# Calculated distance to the site's neighbours and change in volume per atom for nitrogen-doped crystals

The table below lists distance to the site's neighbours and change in volume per atom for 10 nitrogen-doped crystals, all calculated with GFN1-xTB in tblite.

```
crystal  crystal structure                                                                defect  mean distance to neighbours (Å)  change in volume (%)
RuO2                  Pa-3                                             N-doped, cell of 48 atoms                             1.92                   0.2
PtS               P4_2/mmc      N-doped, −1% biaxial strain in the (001) plane, cell of 32 atoms                             2.01                  -1.0
C                     R-3m  N-doped, −0.75% biaxial strain in the (0001) plane, cell of 32 atoms                             1.39                   0.3
Si7Ge                 R-3m   N-doped, +0.8% biaxial strain in the (0001) plane, cell of 32 atoms                             2.31                  -2.5
VC               rock salt                                             N-doped, cell of 32 atoms                             2.06                  -0.3
W3MoS8                Pmm2                                             N-doped, cell of 24 atoms                             2.00                  -1.0
AlP            zinc blende                                             N-doped, cell of 32 atoms                             2.11                  -2.7
Si3Ge5               P-43m                                             N-doped, cell of 32 atoms                             2.26                  -2.8
Si3Ge2C               P3m1  N-doped, +2.25% biaxial strain in the (0001) plane, cell of 24 atoms                             1.69                   0.3
Si4PbC5               P3m1                                             N-doped, cell of 30 atoms                             1.97                  -0.1
```

Sorting by change in volume per atom mostly sorts by distance to the site's neighbours in reverse: crystals with a larger change in volume per atom generally show a smaller distance to the site's neighbours. N-doped VC and N-doped W3MoS8 are a case where it does not hold. N-doped VC has -0.3 % for change in volume per atom and N-doped W3MoS8 has -1.0 %, yet the distance to the site's neighbours of N-doped VC is larger, at 2.06 Å against 2.00 Å. The 4 crystals that contain carbon have a mean change in volume per atom of 0.0 %, against -1.6 % for the rest.